**Volume per atom, lattice parameter c, lattice parameter b and band gap for a set of crystals of space group Cm that contain oxygen**

The table covers 7 crystals of space group Cm that contain oxygen. Their volume per atom, lattice parameter c, lattice parameter b and band gap were not measured but calculated, using LDA+U as implemented in SIESTA.

\begin{tabular}{lrrrr}
\hline
crystal & volume per atom (Å³) & c (Å) & b (Å) & band gap (eV) \\
\hline
Ta3BiN4O4 & 13.915 & 6.845 & 3.86 & 0.84 \\
Ta3SbN4O4 & 13.356 & 6.700 & 3.85 & 1.98 \\
Ta3NbN4O4 & 13.117 & 6.652 & 3.83 & 1.94 \\
MgNbVO6 & 11.296 & 6.580 & 3.61 & 2.63 \\
MgTaVO6 & 11.291 & 6.571 & 3.62 & 2.57 \\
MgVSbO6 & 11.450 & 6.531 & 3.70 & 2.04 \\
Ta3VN4O4 & 12.585 & 6.513 & 3.82 & 1.39 \\
\hline
\end{tabular}

- A larger band gap tended to go with a smaller lattice parameter b in this table.
- Ta3SbN4O4 and Ta3VN4O4 did not fit this. The band gap of Ta3SbN4O4 was larger (1.98 eV against 1.39 eV), but its lattice parameter b, 3.85 Å, was larger than the 3.82 Å of Ta3VN4O4.
- Of all entries, MgNbVO6 had the largest band gap, at 2.63 eV, and Ta3BiN4O4 the smallest, at 0.84 eV.